Numerical results for crystals of two elements: minimum direct gaps

For 12 crystals of two elements, the minimum direct gaps were calculated with G0W0@PBE, using VASP, and are listed below. The geometries had been relaxed with r2SCAN before the present calculations. The mean atomic mass is taken from the formula, not calculated.

```
crystal    structure  mean atomic mass (u)  minimum direct gap (eV)
HfO2        P4_2/nmc                 70.16                      6.2
Y2O3            R-3c                 45.16                      6.0
ZrO2        I4_1/amd                 41.07                      5.9
CaC2          I4/mmm                 21.37                      4.3
GeC           P6_3mc                 42.32                      4.1
ZnS      zinc blende                 48.72                      3.3
NaS         P6_3/mmc                 27.52                      2.9
SnO2            Pbcn                 50.24                      2.7
Li3Sb       P6_3/mmc                 35.65                      2.6
ZnSe        wurtzite                 72.18                      2.3
SiGe            P3m1                 50.36                      1.1
FeSi           P2_13                 41.97                      0.3
```

The minimum direct gap ranges from 0.3 eV for FeSi to 6.2 eV for HfO2. Within this table, knowing the mean atomic mass of a crystal does not indicate its minimum direct gap. A mean minimum direct gap of 5.2 eV is found for the 4 crystals that contain oxygen, compared with 2.6 eV for the rest. For GeC and FeSi, the mean atomic mass nearly coincides (42.32 u, 41.97 u), while the minimum direct gap separates them (4.1 eV, 0.3 eV).